13 point defects in crystals that contain oxygen. Columns: maximum gap near the Fermi level and maximum atomic spin moment. Values calculated with PBEsol, run in VASP.

```
crystal    crystal structure                                                               defect  max. gap near the Fermi level (eV)  max. spin moment of an atom (μB)
K6MnO4                P6_3mc                                         Mn vacancy, cell of 43 atoms                               0.258                               4.0
Ta3VO10                   Pm                                                               2.5% N                               0.405                               0.5
Mg2Zn3O5                 R3m                                                             11.1% Mn                               0.595                               4.3
CuCrO2                  C2/m                                          O vacancy, cell of 31 atoms                               0.803                               2.7
MgZnO2                  P3m1                                            N-doped, cell of 36 atoms                               1.381                               0.5
Nb2O5                   C2/c                                            N-doped, cell of 28 atoms                               1.431                               0.5
La2Ti2O7              Cmc2_1                                                              3.57% N                               1.787                               0.5
SiGeO4                  Cmmm  Ag-doped, −1.5% biaxial strain in the (001) plane, cell of 48 atoms                               2.222                               0.3
Li2H2SeO5               P2_1                                                                10% N                               2.409                               0.6
Li4CrMoO8               Amm2                                           Mg-doped, cell of 28 atoms                               2.636                               0.7
La2O3                   Ia-3                           La vacancy (site 2 of 2), cell of 39 atoms                               3.634                               0.2
Si2GeO6                   C2                                    Li interstitial, cell of 37 atoms                               3.662                               0.3
SiO2                I4_1/amd                                            B-doped, cell of 30 atoms                               5.641                               0.2
```

Range of maximum gap near the Fermi level: from 0.258 eV for the Mn vacancy in K6MnO4 to 5.641 eV for B-doped SiO2. In most rows a larger maximum atomic spin moment goes with a smaller maximum gap near the Fermi level. Mg-doped Li4CrMoO8 vs Ta3VO10 with 2.5% N: the maximum atomic spin moment of Mg-doped Li4CrMoO8 is larger (0.7 μB vs 0.5 μB), its maximum gap near the Fermi level larger (2.636 eV vs 0.405 eV). Contrary to the trend. Li2H2SeO5 with 10% N against N-doped MgZnO2 is a further case. The maximum atomic spin moment of Li2H2SeO5 with 10% N is larger (0.6 μB against 0.5 μB), while its maximum gap near the Fermi level, at 2.409 eV, is larger than the 1.381 eV found for N-doped MgZnO2.